Values of lattice parameter a and minimum optical phonon frequency for crystals of space group P3m1 that contain sulfur

Calculated lattice parameter a and minimum optical phonon frequency are given here for 21 crystals of space group P3m1 that contain sulfur. The method is LDA, and the program is SIESTA. The mean atomic mass is taken from the formula, not from the calculations.

```
crystal    mean atomic mass (u)  a (Å)  min. optical phonon at Γ (cm⁻¹)
W2Te2SeS                    122  3.347                             28.9
CdHgTeS                     118  4.294                             22.2
In4Te2SeS                   103  4.123                             22.1
Sn3TeSeS                     99  4.234                             49.8
HfSnSe3S                     94  3.707                             28.2
Re2SeS3                      91  3.108                             32.0
MgHg2S3                      87  4.108                             23.1
HfSnSO                       86  3.251                            −39.1
MgPbSeS                      86  4.278                             24.4
ReMoSe2S2                    84  3.164                             33.0
MgPbS2                       74  4.081                             16.7
Zn4TeSe2S                    72  3.997                             34.9
MgCdHgS3                     72  4.082                             27.7
Zn3TeS2                      65  3.909                             41.1
Mo2SeS3                      61  3.164                             36.1
ZrTiSe2S2                    60  3.542                             31.2
Zn3SeS2                      57  3.805                             52.5
Zn3CdS4                      55  3.810                             38.9
MgCdS2                       50  4.039                             54.9
LiInS2                       46  3.955                             58.9
Ga2CS                        46  3.446                            101.3
```

In most pairs of crystals, the one with the higher minimum optical phonon frequency has the lower mean atomic mass. The tendency fails for Sn3TeSeS and MgCdHgS3. The minimum optical phonon frequency is 49.8 cm⁻¹ for Sn3TeSeS and 27.7 cm⁻¹ for MgCdHgS3. The mean atomic mass is 99 u for Sn3TeSeS and 72 u for MgCdHgS3, so that of Sn3TeSeS is higher. The minimum optical phonon frequency ranges from −39.1 cm⁻¹ for HfSnSO to 101.3 cm⁻¹ for Ga2CS. In the table, 3 crystals contain tin. Their mean minimum optical phonon frequency is 13.0 cm⁻¹, against 37.8 cm⁻¹ for the rest.

A negative value in this table stands for an imaginary phonon frequency. An imaginary frequency means that the structure is not stable in this form.